Data on crystals of space group R3m: density and formation energy

For 11 crystals of space group R3m, the density and formation energy were calculated with PBE using VASP, and the results are given below. The mean atomic mass is not a calculated result but follows from the formula.

| crystal | mean atomic mass (u) | density (g/cm³) | formation energy (eV/atom) |
|---|---|---|---|
| Y2Sc4AlN7 | 34 | 4.8 | -1.67 |
| Zr3N2 | 60 | 6.8 | -1.37 |
| GeSn2C2 | 67 | 6.3 | 0.70 |
| PtGe3Se3S | 85 | 6.9 | -0.11 |
| Li4GaAu2Pb | 87 | 8.5 | -0.46 |
| Ga3InSb3P | 90 | 5.1 | -0.15 |
| InBSb2 | 92 | 5.7 | 0.43 |
| CaZrPd2Sn2 | 97 | 6.8 | -0.68 |
| Sn2Pb3SeS4 | 107 | 6.6 | -0.49 |
| BaYbPI | 117 | 5.6 | -1.46 |
| TaWC | 126 | 15.7 | -0.25 |

No clear connection between the mean atomic mass and the density appears in these data.

Some of these crystals exist only on paper. Calculations like these do not show whether they can be made.